**Computed maximum zone-centre phonon frequency without LO shift, minimum optical phonon frequency, volume per atom and effective electron mass for crystals with the antifluorite structure**

Listed here are maximum zone-centre phonon frequency without LO shift, minimum optical phonon frequency, volume per atom and effective electron mass for 8 crystals with the antifluorite structure. The values were obtained from calculations with r2SCAN in VASP 6.6.1.

```
crystal  max. phonon at Γ, no LO shift (cm⁻¹)  min. optical phonon at Γ (cm⁻¹)  volume per atom (Å³)  electron mass (mₑ)
Be2C                                    706.0                           632.03                 6.756                0.29
Mg2Si                                   286.4                           266.54                21.113                0.25
Mg2Ge                                   264.4                           221.92                21.391                0.24
K2O                                     219.2                           160.36                21.558                0.41
Na2S                                    228.4                           224.48                22.765                0.31
Rb2S                                    147.6                            81.78                39.150                0.36
Rb2Se                                   101.2                            76.64                43.509                0.33
Rb2Te                                    83.2                            70.91                52.230                0.32
```

Where the maximum zone-centre phonon frequency without LO shift is higher, the volume per atom is usually smaller. Not all crystals follow this pattern. For Na2S, the maximum zone-centre phonon frequency without LO shift is 228.4 cm⁻¹ and thus higher than the 219.2 cm⁻¹ of K2O, while the volume per atom of Na2S (22.765 Å³) is larger than that of K2O (21.558 Å³). The largest volume per atom in the table is found for Rb2Te (52.230 Å³), the smallest for Be2C (6.756 Å³). The 3 crystals that contain rubidium have a mean volume per atom of 44.963 Å³, against 18.717 Å³ for the remaining crystals.